**Calculated Poisson's ratio, shear modulus, bulk modulus and mean nearest-neighbour distance of crystals that contain nickel**

The table lists the Poisson's ratio, shear modulus, bulk modulus and mean nearest-neighbour distance of 6 crystals that contain nickel, calculated with SevenNet-0 in SevenNet 0.13.0.

| crystal | Poisson's ratio | shear modulus (GPa) | bulk modulus (GPa) | mean nearest-neighbour distance (Å) |
|---|---|---|---|---|
| LuGa2Ni2C (I4/mmm) | 0.356 | 42 | 133 | 2.1898 |
| CsNiF3 (cubic perovskite) | 0.314 | 33 | 76 | 2.2971 |
| NiIrSi2 (Pmm2) | 0.385 | 57 | 230 | 2.3787 |
| FeCoNi2 (F-43m) | 0.365 | 40 | 135 | 2.4251 |
| Ta2VCo6Ni3 (R3m) | 0.383 | 58 | 227 | 2.4693 |
| NiCuRh (P3m1) | 0.354 | 63 | 196 | 2.5448 |

- The bulk modulus is highest for NiIrSi2 (230 GPa) and lowest for CsNiF3 (76 GPa).
- A higher Poisson's ratio usually goes together with a higher bulk modulus in this table.
- This does not hold for LuGa2Ni2C and NiCuRh: LuGa2Ni2C has the higher Poisson's ratio of the two, 0.356 compared with 0.354, while its bulk modulus of 133 GPa is lower than the 196 GPa of NiCuRh.